Fermi velocity and density of states near the Fermi level of crystals that contain tungsten

Calculated with LDA in FLEUR MaX-R8.1, the Fermi velocity and density of states near the Fermi level of 16 crystals that contain tungsten are listed here. The structures used here had been relaxed with PBE.

```
crystal  structure  mean Fermi velocity (×10⁵ m/s)  DOS within 0.2 eV of the Fermi level (states/eV per atom)
Cd2RhW     Heusler                           1.536                                                        2.0
TiNiWMo      F-43m                           2.596                                                        1.3
TaNiWMo      F-43m                           2.751                                                        1.1
ZrRu2W      P4/mmm                           3.362                                                        1.0
AlNiWMo      F-43m                           3.053                                                        0.8
VWN2        P4/mmm                           4.115                                                        0.8
WAs2        I4/mmm                           4.735                                                        0.8
TaAlWC         R3m                           3.790                                                        0.8
TaW           Cmmm                           6.521                                                        0.7
TaWSiC         R3m                           4.130                                                        0.7
TiWC           R3m                           2.622                                                        0.7
CoWSi2      P4/mmm                           4.540                                                        0.6
WMo           Imma                           7.124                                                        0.5
TaW2          Fmmm                           7.668                                                        0.5
NbW2        I4/mmm                           8.030                                                        0.4
WSiGe         I4mm                           4.705                                                        0.2
```

- At the ends of the Fermi velocity range stand Cd2RhW, with 1.536 ×10⁵ m/s, and NbW2, with 8.030 ×10⁵ m/s.
- As a rule, though not in every case, the crystals with a higher Fermi velocity have a lower density of states near the Fermi level.
- VWN2 and TiWC go against this tendency. The Fermi velocity of VWN2 is 4.115 ×10⁵ m/s and that of TiWC is 2.622 ×10⁵ m/s, but the density of states near the Fermi level of VWN2, 0.8 states/eV per atom, is higher than that of TiWC, 0.7 states/eV per atom.
- The 3 crystals that contain nickel have a mean Fermi velocity of 2.800 ×10⁵ m/s, the others one of 4.837 ×10⁵ m/s.